## On the minimum direct gaps of crystals of space group Cmmm

Calculations with HSEsol in the unnamed code were made for 6 crystals of space group Cmmm, and the minimum direct gaps obtained from them are listed below. The calculations started from structures that had already been relaxed with PBE. The column with the mean atomic mass did not come from the calculations but from the formulas.

```
crystal     mean atomic mass (u)  minimum direct gap (eV)
TiSiO4                      23.3                    2.600
TiGeO4                      30.7                    2.738
ZrGeO4                      38.0                    2.838
HfGeO4                      52.5                    3.098
Ba2SrTi3O9                  43.3                    3.287
Ba2SrHf3O9                  69.4                    5.304
```

The minimum direct gap and the mean atomic mass went largely together: a larger minimum direct gap usually came with a higher mean atomic mass. An exception was found in Ba2SrTi3O9 and HfGeO4. Although the minimum direct gap was larger for Ba2SrTi3O9 (3.287 eV) than for HfGeO4 (3.098 eV), the mean atomic mass of Ba2SrTi3O9 was lower: 43.3 u against 52.5 u. Among the crystals of the table, Ba2SrHf3O9 had the largest minimum direct gap, at 5.304 eV, and TiSiO4 the smallest, at 2.600 eV. Splitting the table into the 3 crystals that contain titanium and the rest gave mean values of the minimum direct gap of 2.875 eV and 3.747 eV, respectively. The minimum direct gap increased step by step along the series TiGeO4 2.738 eV, ZrGeO4 2.838 eV, HfGeO4 3.098 eV, in which one element moved down its group and nothing else changed.